Each row of the table is one of 10 crystals of space group P-3m1, and the columns give the volume per atom, effective hole mass and effective electron mass. These values were obtained by calculation with WC in GPAW.

```
crystal,volume per atom (Å³),hole mass (mₑ),electron mass (mₑ)
SrAg2S2,21.376,0.313,0.14
BaMg2P2,24.640,0.325,0.38
Ca2MgTe3,29.395,0.333,0.37
SrAg2Se2,23.815,0.160,0.07
Ca2MgSe3,23.627,0.401,0.41
Mg3P2,19.264,0.296,0.34
SrAg2Te2,28.010,0.179,0.09
Cd2HgF6,13.378,2.781,0.38
Ca2MgS3,20.701,0.508,0.43
Ba2NaLiPd2H6,14.937,0.530,0.43
```

Sort the rows by effective hole mass and the effective electron mass mostly climbs along with it, so a larger effective hole mass usually means a larger effective electron mass. Not every pair follows this rule. Cd2HgF6 has a larger effective hole mass than Ca2MgS3 (2.781 mₑ against 0.508 mₑ), yet its effective electron mass is smaller: 0.38 mₑ against 0.43 mₑ. Averaged over the 3 crystals that contain strontium, the effective electron mass is 0.10 mₑ, compared with 0.39 mₑ for the remaining crystals.